### Table: density of states near the Fermi level and net spin moment per atom of films with (110) faces

Here are density of states near the Fermi level and net spin moment per atom for 12 films with (110) faces. None of these are measured. They were calculated with WC in SIESTA 5.4.2. The crystal structures were relaxed beforehand with PBEsol.

```
crystal        crystal structure   film  DOS within 0.2 eV of the Fermi level (states/eV per atom)  net moment per atom (μB)
CoNi(110)                 P4/mmm  8.6 Å                                                      1.298                      1.22
CoNiPd2(110)                Pmm2  4.3 Å                                                      1.235                      0.82
FeNi2(110)                I4/mmm  3.5 Å                                                      1.096                      1.45
Fe2Ni3Pt(110)             P4/mmm  7.3 Å                                                      1.094                      1.32
Fe3Si(110)                 Fm-3m  3.9 Å                                                      1.088                      1.69
Fe2NiPt(110)                Pmmm  4.2 Å                                                      1.063                      1.72
AlFeCo2(110)             Heusler  4.0 Å                                                      1.038                      1.23
VAlCo2(110)              Heusler  6.0 Å                                                      0.961                      0.02
AlCoCu(110)                 I4mm  4.0 Å                                                      0.935                      0.36
CoNi3B2(110)                Fmm2  5.4 Å                                                      0.929                      0.14
V2FeRu(110)               P4/mmm  4.1 Å                                                      0.869                      0.02
FePt(110)                 P4/mmm  9.5 Å                                                      0.841                      1.70
```

CoNi(110) has the highest density of states near the Fermi level, at 1.298 states/eV per atom. FePt(110) has the lowest, at 0.841 states/eV per atom. Net spin moment per atom does not tell us much about density of states near the Fermi level here. There is no clear pattern. Group the crystals. 6 of them contain nickel, with a mean density of states near the Fermi level of 1.119 states/eV per atom. The others give a mean of 0.955 states/eV per atom.